We calculated bulk modulus, formation energy and maximum zone-centre phonon frequency without LO shift for 17 crystals that contain silicon. The method was PET-OMat-S, and the program was UPET. The formula of each crystal fixes its mean atomic mass. The calculations play no part in it.

| crystal | structure | mean atomic mass (u) | bulk modulus (GPa) | formation energy (eV/atom) | max. phonon at Γ, no LO shift (cm⁻¹) |
|---|---|---|---|---|---|
| Pt2SiGe | P4mm | 123 | 155 | -0.4684 | 325 |
| HfFePdSi2 | I-4m2 | 79 | 176 | -0.6086 | 520 |
| Ni8Si7Ge | Pm | 46 | 160 | -0.4489 | 400 |
| TiNi2IrSi8 | Cmmm | 49 | 139 | -0.3022 | 378 |
| SiGe | Cm | 50 | 72 | 0.0162 | 467 |
| CrCo3Si4 | R3 | 43 | 192 | -0.4691 | 450 |
| HfMoSiC | R3m | 79 | 178 | -0.3901 | 626 |
| CoRuSi2Ge2 | R-3m | 60 | 142 | -0.1845 | 303 |
| NiRu3Si4 | R3 | 59 | 206 | -0.5973 | 418 |
| HfTa3Si4 | Pm | 104 | 190 | -0.5326 | 436 |
| HfNiSi4 | R-3m | 58 | 132 | -0.3508 | 393 |
| Ti2VMoSi8 | P4/mmm | 39 | 154 | -0.4132 | 365 |
| Zr3TaSi8 | C222 | 57 | 131 | -0.5234 | 374 |
| NiPtRuSi6 | Imm2 | 58 | 152 | -0.3976 | 377 |
| Zr2V2SiGe | P4mm | 64 | 147 | -0.7153 | 355 |
| Si3Ge3SnC | Amm2 | 54 | 68 | 0.4125 | 603 |
| Ni5Pt3Si4 | P3m1 | 83 | 159 | -0.5094 | 374 |

The highest maximum zone-centre phonon frequency without LO shift belongs to HfMoSiC. The lowest belongs to CoRuSi2Ge2. The bulk modulus and the maximum zone-centre phonon frequency without LO shift show no clear relation in this table. Averaged over the 4 crystals that contain hafnium, the maximum zone-centre phonon frequency without LO shift is 494 cm⁻¹. The remaining crystals give 399 cm⁻¹.